This page gives calculated transverse speed of sound, longitudinal speed of sound and birefringence for 10 crystals of space group P31m. The calculations were done in VASP at the PBEsol level. Whether all of these crystals can be made is not something these calculations show, and a few of them exist only on paper.

```
crystal,transverse speed of sound (km/s),longitudinal speed of sound (km/s),"birefringence, extraordinary less ordinary index"
Mg2Zn3CdS6,2.55,5.226,0.005
Al2GaB3N6,5.96,10.491,0.030
Mg6Te5Se,1.77,3.794,0.030
AlB5N6,8.90,14.261,0.018
AlIn2Si3C3N3,4.80,8.260,0.087
Al6PN5,5.57,9.841,0.087
Al2InB3N6,4.66,8.949,0.045
Ge5SnC6,4.76,7.666,0.057
AlGa2B3N6,5.51,9.687,0.057
Mg6TeSe5,2.02,4.348,0.035
```

For these crystals, knowing the birefringence tells you little about the transverse speed of sound.